## Calculated values of minimum direct gap and electron affinity for sheets that contain chlorine

Listed below are 11 sheets that contain chlorine. For each, the minimum direct gap and electron affinity were obtained by calculation with PBEsol+D3(BJ) in GPAW. Before these calculations, the structures were relaxed with PBE+D3(BJ).

```
crystal            form  minimum direct gap (eV)  electron affinity (eV)
GaTeCl         2 layers                     2.26                   4.043
Bi2BrClO2  single layer                     2.46                   4.782
Cd2HgCl6       2 layers                     2.74                   4.942
LiBiCl4        2 layers                     3.00                   4.675
BiClO      single layer                     3.40                   4.781
ZnCdCl4        2 layers                     3.88                   4.051
ZnCd2Cl6   single layer                     3.94                   3.961
MgCdCl4        2 layers                     3.95                   3.926
MgZnCl4        3 layers                     4.29                   3.657
AlCl3          3 layers                     5.23                   2.619
Mg2BrCl3   single layer                     5.78                   2.379
```

Of all crystals listed, Mg2BrCl3 has the largest minimum direct gap (5.78 eV) and GaTeCl the smallest (2.26 eV). Crystals with a larger electron affinity tend to have a smaller minimum direct gap. The tendency does not hold for BiClO and GaTeCl. With an electron affinity of 4.781 eV, BiClO exceeds GaTeCl (4.043 eV), but the minimum direct gap of BiClO, 3.40 eV, is larger than that of GaTeCl, 2.26 eV. The 3 crystals that contain magnesium have a mean minimum direct gap of 4.67 eV. For the remaining crystals the mean is 3.36 eV. A similar electron affinity does not imply a similar minimum direct gap. For GaTeCl and ZnCdCl4 the electron affinity is 4.043 eV and 4.051 eV, while the minimum direct gap is 2.26 eV and 3.88 eV.